## Calculated lattice parameter a and bulk modulus of crystals with the bcc structure

Given below are lattice parameter a and bulk modulus of 7 crystals with the bcc structure, as calculated with LDA using SIESTA.

| crystal | a (Å) | bulk modulus (GPa) |
|---|---|---|
| Mo | 3.117 | 297.30 |
| Fe | 2.759 | 260.37 |
| Nb | 3.254 | 194.78 |
| Zr | 3.490 | 101.00 |
| Sb | 3.752 | 74.24 |
| Bi | 3.918 | 65.07 |
| Mg | 3.496 | 41.40 |

The lattice parameter a ranges from 2.759 Å for Fe to 3.918 Å for Bi. A higher bulk modulus mostly goes with a smaller lattice parameter a here. The trend is not followed by Mo and Fe. The bulk modulus of Mo is higher (297.30 GPa, against 260.37 GPa for Fe), while the lattice parameter a of Mo, at 3.117 Å, is larger than the 2.759 Å of Fe.